### Mean nearest-neighbour distance, Debye temperature and formation energy for a set of crystals that contain rubidium

We report calculated mean nearest-neighbour distance, Debye temperature and formation energy for 13 crystals that contain rubidium. Calculations used PET-MAD-S 1.6 in UPET.

| crystal | mean nearest-neighbour distance (Å) | elastic Debye temperature (K) | formation energy (eV/atom) |
|---|---|---|---|
| Rb3KBi8 (P-4m2) | 3.50 | 120.81 | -0.36 |
| Rb2K2ZnP2 (R3m) | 2.87 | 181.90 | -0.52 |
| RbPb2PBr2 (P-6m2) | 3.15 | 162.50 | -0.97 |
| RbPbI3 (Cmcm) | 3.32 | 111.74 | -1.32 |
| Rb2CdI2Cl2 (I4/mmm) | 2.98 | 138.76 | -1.70 |
| Rb2YTe2F (Cmmm) | 2.87 | 180.28 | -1.85 |
| CsRbSr2Cl6 (Amm2) | 2.99 | 176.44 | -2.64 |
| RbKAs2F12 (P-1) | 1.89 | 239.84 | -2.67 |
| RbKCd2F6 (Fm-3m) | 2.38 | 310.62 | -2.72 |
| RbKAlAgF6 (F-43m) | 2.11 | 292.14 | -3.08 |
| CsRbMg2F6 (P4/mmm) | 2.22 | 431.69 | -3.52 |
| CsRbZrF6 (P-3m1) | 2.24 | 223.58 | -3.71 |
| CsRbHfF6 (P3m1) | 2.23 | 202.26 | -3.72 |

Among the listed crystals, Debye temperature is highest for CsRbMg2F6 (431.69 K) and lowest for RbPbI3 (111.74 K). The data show a general trend of Debye temperature falling with increasing mean nearest-neighbour distance. Compared with RbKAs2F12, RbKCd2F6 has a larger mean nearest-neighbour distance (2.38 Å against 1.89 Å), while its Debye temperature is higher (310.62 K against 239.84 K). For CsRbMg2F6 and CsRbHfF6, mean nearest-neighbour distance agrees closely (2.22 Å against 2.23 Å), but Debye temperature does not (431.69 K against 202.26 K). The synthesisability of these crystals is outside the scope of such calculations. Some have not been prepared and are known only theoretically.